## Point defects in crystals that contain sulfur: change in volume per atom and maximum gap near the Fermi level

This page collects calculated change in volume per atom and maximum gap near the Fermi level for 11 point defects in crystals that contain sulfur. The calculations used HISS in the unnamed code.

```
crystal    crystal structure                      defect  change in volume (%)  max. gap near the Fermi level (eV)
In2S3                   R-3c  Ge-doped, cell of 30 atoms                  4.44                                0.75
CdHg2Se2S             Cmc2_1  Te-doped, cell of 36 atoms                  1.81                                0.89
HgS              zinc blende  Pb-doped, cell of 32 atoms                  2.04                                1.07
CdS                rock salt  Gd-doped, cell of 32 atoms                  1.70                                1.65
Cu2ZnSnS4              I-42m  Se-doped, cell of 32 atoms                  2.36                                1.91
CuInS2                 I-42d                      10% Ga                 -1.31                                2.01
ZnS                   P6_3mc  Pb-doped, cell of 32 atoms                  3.86                                2.38
MgHgS2                    Cm  Zn-doped, cell of 32 atoms                 -0.86                                2.46
BaLaAlS4              P2_1/m  Sc-doped, cell of 28 atoms                 -1.59                                3.10
BeAg2SiS4                I-4  Sn-doped, cell of 40 atoms                  2.06                                3.61
ZnGa2S4                P-42m  Cd-doped, cell of 28 atoms                  2.19                                3.69
```

Of all entries, Cd-doped ZnGa2S4 has the largest maximum gap near the Fermi level, 3.69 eV. Ge-doped In2S3 has the smallest one, 0.75 eV. The table shows no clear link between maximum gap near the Fermi level and change in volume per atom.